# Computed effective electron mass, density and mean nearest-neighbour distance, crystals of three elements

We calculate the effective electron mass, density and mean nearest-neighbour distance of 12 crystals of three elements with PBEsol, using GPAW 26.7.0, and collect the results in the table below. We take the mean atomic mass from the formula, not from the calculations.

| crystal | structure | mean atomic mass (u) | electron mass (mₑ) | density (g/cm³) | mean nearest-neighbour distance (Å) |
|---|---|---|---|---|---|
| ZnCd4Te5 | Cm | 115 | 0.062 | 5.883 | 2.731 |
| Cd4TeS3 | Cm | 84 | 0.086 | 5.232 | 2.557 |
| Mg4GeBr4 | P-43m | 54 | 0.102 | 3.107 | 2.735 |
| Cu4Br3Cl | P-43m | 66 | 0.132 | 5.181 | 2.349 |
| In2HgS4 | I-4 | 80 | 0.145 | 5.258 | 2.484 |
| YAgS2 | P-42_1m | 65 | 0.463 | 5.172 | 2.603 |
| BaBrF | P4/nmm | 79 | 0.503 | 5.290 | 2.894 |
| Si2GeO6 | C222 | 25 | 0.543 | 2.790 | 1.640 |
| Na3GaF6 | Fm-3m | 25 | 0.556 | 3.118 | 2.128 |
| Ba2Cl3F | Pmc2_1 | 67 | 0.787 | 4.340 | 2.908 |
| AgAsF4 | Cmmm | 43 | 0.867 | 4.558 | 2.097 |
| CsBaI3 | Pnma | 130 | 0.945 | 4.489 | 3.490 |

The table places ZnCd4Te5 at one end of the density range, with 5.883 g/cm³, and Si2GeO6 at the other, with 2.790 g/cm³. As a rule, where the density is higher, the mean atomic mass is higher too. One departure is seen for BaBrF, whose density of 5.290 g/cm³ is higher than the 4.489 g/cm³ of CsBaI3, while its mean atomic mass of 79 u is lower than the 130 u of CsBaI3. CsBaI3 is less dense than BaBrF even though its atoms are heavier. The reason is that they take up more room: 48.2 Å³ per atom against 24.7 Å³. A mean density of 5.221 g/cm³ holds for the 3 crystals that contain sulfur, against 4.306 g/cm³ for the remaining ones.